Crystals of three elements, calculated band gaps

Using ABINIT 10.8.3 with G0W0@PBE, we computed the band gaps of 17 crystals of three elements. The table gives the values. All calculations started from structures that had been relaxed with rev-vdW-DF2. Unlike the other columns, the mean atomic mass followed directly from the formula.

| crystal | structure | band gap (eV) | mean atomic mass (u) |
|---|---|---|---|
| HfSeS | P-3m1 | 1.38 | 96.51 |
| CdPbO2 | P4mm | 2.33 | 87.90 |
| SnSeS | P-3m1 | 1.33 | 76.58 |
| SnSeS | P3m1 | 1.30 | 76.58 |
| PbZrO3 | P4mm | 2.85 | 69.28 |
| BaSnCl4 | R-3m | 5.30 | 66.31 |
| GeSnS4 | P-3m1 | 1.28 | 53.26 |
| LiSbO2 | P4mm | 2.45 | 40.17 |
| AgPO3 | R3m | 3.34 | 37.37 |
| LiAsO2 | P4mm | 2.23 | 28.46 |
| NbBO4 | Cmmm | 1.58 | 27.95 |
| B2AsN | P-6m2 | 0.59 | 27.64 |
| VBO4 | Cmmm | 0.86 | 20.96 |
| NaPO3 | R3m | 5.90 | 20.39 |
| LiPO2 | P4mm | 1.61 | 17.48 |
| B2PN | P-6m2 | 0.76 | 16.65 |
| AlBN2 | Amm2 | 3.72 | 16.45 |

The largest band gap in the table was found for NaPO3, at 5.90 eV. The smallest band gap was that of B2AsN, at 0.59 eV. In this table, the band gap and the mean atomic mass showed no clear relation to each other. Along LiPO2 1.61 eV, LiAsO2 2.23 eV, LiSbO2 2.45 eV, with one element stepping down its group, each step raised the band gap.